# Crystals that contain zinc: band gap and mean nearest-neighbour distance

The table lists the band gap and mean nearest-neighbour distance of 8 crystals that contain zinc, calculated with PBE+D3 in VASP 6.6.1.

| crystal | structure | band gap (eV) | mean nearest-neighbour distance (Å) |
|---|---|---|---|
| Cu2ZnSnS4 | I-4 | 0.170 | 2.32 |
| ZnCd2Hg2S5 | Imm2 | 0.499 | 2.48 |
| Zn4Te2SeS | Pmm2 | 0.959 | 2.46 |
| Zn2SeS | R3m | 1.484 | 2.36 |
| ZnAu | CsCl type | 0.000 | 2.74 |
| ZnS | P6_3mc | 2.182 | 2.33 |
| Mg3ZnO4 | Cmmm | 3.352 | 2.10 |
| ZnSe | NiAs type | 0.000 | 2.67 |

Crystals with a larger band gap tend to have a smaller mean nearest-neighbour distance. Compare Zn4Te2SeS (band gap 0.959 eV, mean nearest-neighbour distance 2.46 Å) with Cu2ZnSnS4 (band gap 0.170 eV, mean nearest-neighbour distance 2.32 Å). The band gap is larger for Zn4Te2SeS, but the mean nearest-neighbour distance is larger, contrary to the tendency.